For 10 crystals of four elements, the density and bulk modulus were calculated with PET-MAD-S 1.6. The calculations were performed with UPET, and the results are collected in the table.

```
crystal      structure  density (g/cm³)  bulk modulus (GPa)
KNa3Al2In2       P-4m2              3.3                  27
Mg4Te2SeS           Pm              3.3                  43
Al10Sb5As4P         P1              3.9                  59
GaInCu2Se4       I-42m              5.6                  62
NaLaZn4P4         P2/m              4.6                  66
Cu3Au2PdSn6         R3              9.5                  85
Si5Ge3SnC3          Pm              4.3                 105
TaNbW2Si8          P-1              8.7                 173
Ta2SiSnC4         P3m1              8.4                 180
YSc8GaN10         P2/m              4.8                 194
```

The densities and bulk moduli in the table are broadly correlated: crystals with a higher density mostly show a higher bulk modulus. One deviation from the trend is found when Cu3Au2PdSn6 is compared with YSc8GaN10: with a higher density (9.5 g/cm³ against 4.8 g/cm³), Cu3Au2PdSn6 nevertheless has a bulk modulus that is lower (85 GPa against 194 GPa). GaInCu2Se4 and Si5Ge3SnC3 constitute a further exception. The density of GaInCu2Se4 (5.6 g/cm³) is higher than that of Si5Ge3SnC3 (4.3 g/cm³), but its bulk modulus (62 GPa) is lower than that of Si5Ge3SnC3 (105 GPa). The 3 crystals that contain tin have a mean density of 7.4 g/cm³, whereas the mean for the remaining crystals is 4.9 g/cm³.